Crystals that contain lithium: minimum direct gap, effective electron mass and effective hole mass

The 13 crystals that contain lithium in the table below are compared by their minimum direct gap, effective electron mass and effective hole mass, which were computed with GPAW at the TASK level. The geometries were not relaxed as part of these calculations, but had been relaxed beforehand with PBEsol.

<table>
<tr><th>crystal</th><th>structure</th><th>minimum direct gap (eV)</th><th>electron mass (mₑ)</th><th>hole mass (mₑ)</th></tr>
<tr><td>KLiHgTe2</td><td>I-4m2</td><td>1.52</td><td>0.19</td><td>0.303</td></tr>
<tr><td>LiNbS2</td><td>P6_3/mmc</td><td>1.84</td><td>0.58</td><td>0.527</td></tr>
<tr><td>Li3N</td><td>P6/mmm</td><td>2.07</td><td>0.34</td><td>1.318</td></tr>
<tr><td>NaLiS2</td><td>P3m1</td><td>2.10</td><td>0.68</td><td>1.318</td></tr>
<tr><td>LiPbBr3</td><td>cubic perovskite</td><td>2.70</td><td>0.23</td><td>0.176</td></tr>
<tr><td>KLiCdTe2</td><td>I-4m2</td><td>2.81</td><td>0.26</td><td>0.534</td></tr>
<tr><td>Li3Sb</td><td>P6_3/mmc</td><td>2.99</td><td>0.29</td><td>0.527</td></tr>
<tr><td>Li3As</td><td>P6_3/mmc</td><td>3.20</td><td>0.31</td><td>0.622</td></tr>
<tr><td>Li3P</td><td>P6_3/mmc</td><td>3.20</td><td>0.32</td><td>0.755</td></tr>
<tr><td>Li3N</td><td>P6_3/mmc</td><td>3.54</td><td>0.38</td><td>1.249</td></tr>
<tr><td>KLiMgTe2</td><td>I-4m2</td><td>4.11</td><td>0.37</td><td>0.714</td></tr>
<tr><td>LiHS</td><td>Pmc2_1</td><td>4.95</td><td>0.57</td><td>1.159</td></tr>
<tr><td>Li8HfO6</td><td>R-3</td><td>7.30</td><td>1.84</td><td>1.501</td></tr>
</table>

At 1.501 mₑ, the effective hole mass of Li8HfO6 is the largest in the table, whereas LiPbBr3 has the smallest effective hole mass, with 0.176 mₑ. Crystals with a larger effective hole mass tend to have a larger effective electron mass as well, although this is a general tendency and not a strict rule. Li3P does not follow this trend, however: its effective hole mass is larger than that of LiNbS2 (0.755 mₑ against 0.527 mₑ), yet its effective electron mass, 0.32 mₑ, is smaller than the 0.58 mₑ of LiNbS2. The 3 crystals that contain potassium have a mean effective hole mass of 0.517 mₑ, compared with 0.915 mₑ for the rest.